**Crystals of space group R-3m: calculated minimum direct gaps**

This screening covered 11 crystals of space group R-3m. Their minimum direct gaps were computed with PBEsol in FLEUR and are collected in the table. The atomic positions and cell shapes had already been relaxed with PBE, not with the method used for these calculations. Mean atomic masses were not computed in this study but derived from the formulas.

| crystal | mean atomic mass (u) | minimum direct gap (eV) |
|---|---|---|
| Li2VCo3O8 | 26.40 | 0.2 |
| InCo3SnS2 | 67.78 | 0.4 |
| Li2TaCo3O8 | 35.69 | 0.8 |
| ScGa6InN8 | 43.14 | 0.8 |
| Sc8AlInN10 | 32.08 | 1.1 |
| NaBiTe2 | 121.79 | 1.2 |
| Zr3Sn3N8 | 52.99 | 1.7 |
| InAlN2 | 42.45 | 2.1 |
| ScAlN2 | 24.99 | 2.5 |
| KYS2 | 48.03 | 2.9 |
| CsNaCl2 | 56.70 | 4.5 |

At the two ends of the minimum direct gap range stand CsNaCl2, at the top with 4.5 eV, and Li2VCo3O8, at the bottom with 0.2 eV. Set against the mean atomic mass, the minimum direct gap of these crystals shows no evident trend.